**Minimum direct gap and ionisation energy across films with (110) faces that contain antimony**

What this table holds is the minimum direct gap and ionisation energy of 9 films with (110) faces that contain antimony. None of it is measured: every value comes from HSE06 calculations run in VASP. All crystal structures had been relaxed with r2SCAN before these calculations were run.

| crystal | crystal structure | film | minimum direct gap (eV) | ionisation energy (eV) |
|---|---|---|---|---|
| AlSb(110) | zinc blende | 6.5 Å | 1.04 | 5.4 |
| GaSb(110) | zinc blende | 4.4 Å | 1.98 | 5.2 |
| Al7Sb2As5(110) | – | 14 Å, Sb at the surface | 1.65 | 5.2 |
| In2SbAs(110) | I-42d | 8.9 Å | 1.36 | 5.1 |
| InSb(110) | zinc blende | 9.4 Å | 1.40 | 4.9 |
| ZnSnSb2(110) | I-42d | 6.7 Å | 0.75 | 4.9 |
| BeSnSb2(110) | I-42d | 14.9 Å | 0.78 | 4.8 |
| ScNiSb(110) | half-Heusler | 12.8 Å | 0.55 | 3.9 |
| YPtSb(110) | half-Heusler | 4.6 Å | 0.53 | 3.6 |

- Of all the crystals here, the minimum direct gap is largest for GaSb(110) (1.98 eV) and smallest for YPtSb(110) (0.53 eV).
- There is a tendency here: where the ionisation energy is higher, the minimum direct gap is usually larger too.
- The tendency does not hold for every pair. AlSb(110) has the higher ionisation energy (5.4 eV against 4.9 eV for InSb(110)), yet its minimum direct gap of 1.04 eV is smaller than that of InSb(110), at 1.40 eV.